Computed values of mean nearest-neighbour distance, ionisation energy and band gap for films with (001) faces

Listed below are the mean nearest-neighbour distance, ionisation energy and band gap of 14 films with (001) faces. None of the values is taken from experiment: each was calculated with HSE06, with the unnamed code used for the runs.

```
crystal         crystal structure    film  mean nearest-neighbour distance (Å)  ionisation energy (eV)  band gap (eV)
LaAs2(001)                 P2_1/c   5.1 Å                                 2.66                    3.49           0.42
Sr2NF(001)                  Fd-3m   7.9 Å                                 2.55                    2.91           1.58
AlSiP3(001)                  Pnma   6.1 Å                                 2.26                    5.61           1.87
LaBiO4(001)                  C2/c   4.1 Å                                 2.13                    6.77           2.57
Mg4VO5(001)                  I4/m   4.2 Å                                 2.08                    2.97           1.46
GaBiO3(001)                  Pcca  19.8 Å                                 1.90                    5.42           3.05
ZnGeO3(001)                  Pnma  10.0 Å                                 1.89                    8.07           3.15
Li2O(001)                    Pnma  11.7 Å                                 1.89                    4.74           3.89
TaGaO4(001)                  P2/c   7.4 Å                                 1.89                    7.84           4.61
NbGaO4(001)                  P2/c   7.4 Å                                 1.88                    7.79           4.27
Nb2Cu3O8(001)                 P-1  11.5 Å                                 1.87                    8.67           3.01
SrCoGe2O6(001)               C2/c  10.5 Å                                 1.84                    6.22           3.72
ZnMoO4(001)                  P2/c   4.9 Å                                 1.78                    8.92           4.94
ScVO4(001)                 I4_1/a   5.3 Å                                 1.76                    8.98           4.71
```

At one end of the range lies ZnMoO4(001), whose band gap of 4.94 eV is the largest in the table. At the other end lies LaAs2(001), with 0.42 eV. Crystals with a larger band gap are generally found to have a smaller mean nearest-neighbour distance, although the trend is not followed in every case. An exception to this is found in Li2O(001) and Nb2Cu3O8(001). The band gap of Li2O(001) is larger (3.89 eV against 3.01 eV), yet its mean nearest-neighbour distance is larger, at 1.89 Å compared with 1.87 Å. If the crystals that contain oxygen are taken separately, 11 in number, their mean band gap is found to be 3.58 eV, compared with 1.29 eV for the remainder.